We calculated the densities of states near the Fermi level of 6 crystals of space group P-62m with vdW-DF-C09, using SIESTA, and collected the results in the table. The structures themselves were relaxed with PBE, not with the method used for the values. The mean atomic mass is not a calculated result. It follows directly from the formula.

```
crystal   DOS within 0.2 eV of the Fermi level (states/eV per atom)  mean atomic mass (u)
VNiSi                                                           1.0                    46
VRuSi                                                           1.1                    60
VPdSi                                                           0.8                    62
VIrSi                                                           0.9                    90
VPtSi                                                           0.7                    91
Zr6FeTe2                                                        0.8                    95
```

Start with the extremes: the density of states near the Fermi level is highest for VRuSi, at 1.1 states/eV per atom, and lowest for VPtSi, at 0.7 states/eV per atom. There is a clear tendency in the table. Crystals whose density of states near the Fermi level is higher usually have a mean atomic mass that is lower.

An exception is VRuSi: its density of states near the Fermi level is higher than that of VNiSi (1.1 states/eV per atom against 1.0 states/eV per atom), yet its mean atomic mass is higher (60 u against 46 u). A series in which one element moves down its group shows the density of states near the Fermi level decreasing at every step: VNiSi 1.0 states/eV per atom, VPdSi 0.8 states/eV per atom, VPtSi 0.7 states/eV per atom.